We list below the distance to the site's neighbours, density of states near the Fermi level and change in volume per atom of 9 point defects in crystals that contain carbon. None of these numbers is measured: all come from PBEsol calculations run in VASP.

| crystal | crystal structure | defect | mean distance to neighbours (Å) | DOS within 0.4 eV of the Fermi level (states/eV per atom) | change in volume (%) |
|---|---|---|---|---|---|
| Ti3InC | Pm-3m | 12.5% Mg | 2.9827 | 0.690 | 0.13 |
| MoC | WC type | 25% Fe | 2.1275 | 0.293 | −5.63 |
| Nb6C5 | C2/m | 6.67% O | 2.2656 | 0.384 | −0.25 |
| TiTa2NbC4 | P2/m | 25% B | 2.2391 | 0.311 | 2.09 |
| Ge7SnC4 | P3m1 | 25% P | 2.3908 | 0.276 | 11.05 |
| Hf2Al4C5 | R-3m | N-doped, cell of 33 atoms | 2.0477 | 0.090 | −0.87 |
| Si4C | I-4m2 | 12.5% Sb | 2.5376 | 0.219 | 6.74 |
| FeCO3 | R-3c | 12.5% B | 1.3824 | 0.626 | −0.28 |
| WSiC2 | R3m | 25% Fe | 1.9674 | 0.433 | −2.56 |

The distance to the site's neighbours is largest for Ti3InC with 12.5% Mg, at 2.9827 Å, and smallest for FeCO3 with 12.5% B, at 1.3824 Å. As a rule of thumb, a larger change in volume per atom goes with a larger distance to the site's neighbours in this table, with some exceptions. One exception: FeCO3 with 12.5% B has a larger change in volume per atom than MoC with 25% Fe (−0.28 % against −5.63 %), while its distance to the site's neighbours is smaller (1.3824 Å against 2.1275 Å).